Calculations with r2SCAN in the unnamed plane-wave code supply the change in volume per atom, distance to the site's neighbours and density of states near the Fermi level of 7 point defects in crystals that contain tin, and the table collects the results.

```
crystal,crystal structure,defect,change in volume (%),mean distance to neighbours (Å),DOS within 0.4 eV of the Fermi level (states/eV per atom)
NiCuPdSn,Pmmm,25% Ag,1.4,2.7502,0.439
Zr2SnC,P6_3/mmc,"B-doped, cell of 32 atoms",0.9,2.3520,0.335
CoSn2,I4/mcm,6.25% Sb,0.2,3.1402,0.490
Ti2Sn,P6_3/mmc,6.25% Sb,-0.1,2.9229,0.838
Ti5Sn3,P6_3/mcm,"Sb-doped, cell of 32 atoms",-0.1,2.9158,0.845
Ba5Ga5Sn,P-6m2,"Sr-doped, cell of 33 atoms",-0.8,3.5460,0.363
CuAg5Sn2,Pm,25% Cd,-1.3,2.9398,0.282
```

Sb-doped Ti5Sn3 stands out with a density of states near the Fermi level of 0.845 states/eV per atom, the highest in the table, while the density of states near the Fermi level of CuAg5Sn2 with 25% Cd, at 0.282 states/eV per atom, is the lowest. Comparing the density of states near the Fermi level with the change in volume per atom across the table, we find no consistent pattern connecting them.